A table of Poisson's ratio, Young's modulus, mean nearest-neighbour distance and transverse speed of sound for crystals that contain tellurium

Here we have 15 crystals that contain tellurium. For each one the table gives the Poisson's ratio, Young's modulus, mean nearest-neighbour distance and transverse speed of sound. These are calculated values, from r2SCAN runs in GPAW 26.7.0.

| crystal | Poisson's ratio | Young's modulus (GPa) | mean nearest-neighbour distance (Å) | transverse speed of sound (km/s) |
|---|---|---|---|---|
| Cs8TeSeS2 (C2/m) | 0.34 | 12.88 | 3.576 | 1.1 |
| HgCdTe2 (P6_3mc) | 0.34 | 37.54 | 2.836 | 1.4 |
| Hg3TeS2 (P3m1) | 0.38 | 34.05 | 2.613 | 1.3 |
| ZnCd2Te2Se (P3m1) | 0.33 | 47.11 | 2.654 | 1.8 |
| Zn2HgTe2S (P3m1) | 0.33 | 51.26 | 2.530 | 1.8 |
| AlCd2CuTe4 (I-42m) | 0.32 | 50.61 | 2.667 | 1.9 |
| CdTe (zinc blende) | 0.34 | 38.74 | 2.832 | 1.6 |
| HgTe (P3_121) | 0.20 | 23.61 | 2.725 | 1.1 |
| CsKMgTe2 (P-4m2) | 0.35 | 18.44 | 3.207 | 1.4 |
| LiAlCd2Te4 (I-42m) | 0.32 | 38.20 | 2.699 | 1.7 |
| Li2Ga2TeSe3 (C2) | 0.29 | 46.47 | 2.477 | 2.0 |
| HgZnTe2 (P-4m2) | 0.32 | 49.09 | 2.704 | 1.7 |
| Cd2TeSe (Pmn2_1) | 0.35 | 40.72 | 2.696 | 1.6 |
| NaGa2TlTe4 (I422) | 0.26 | 35.81 | 2.844 | 1.5 |
| AlCd2AuTe4 (I-42m) | 0.34 | 45.51 | 2.701 | 1.7 |

The transverse speed of sound and the mean nearest-neighbour distance tend to move in opposite directions in this table. A crystal with a higher transverse speed of sound will most often have a smaller mean nearest-neighbour distance. A few may break the pattern. Not every pair follows the trend. For HgZnTe2 the transverse speed of sound is 1.7 km/s and the mean nearest-neighbour distance is 2.704 Å. For Hg3TeS2 they are 1.3 km/s and 2.613 Å. So HgZnTe2 has the higher transverse speed of sound, but its mean nearest-neighbour distance is larger. A further case is CsKMgTe2 versus HgTe. CsKMgTe2 has the higher transverse speed of sound, 1.4 km/s compared with 1.1 km/s. Even so, its mean nearest-neighbour distance is larger. It comes to 3.207 Å, while HgTe has 2.725 Å. In this set, Cs8TeSeS2 has the largest mean nearest-neighbour distance: 3.576 Å. Li2Ga2TeSe3 lies at the other end, with 2.477 Å.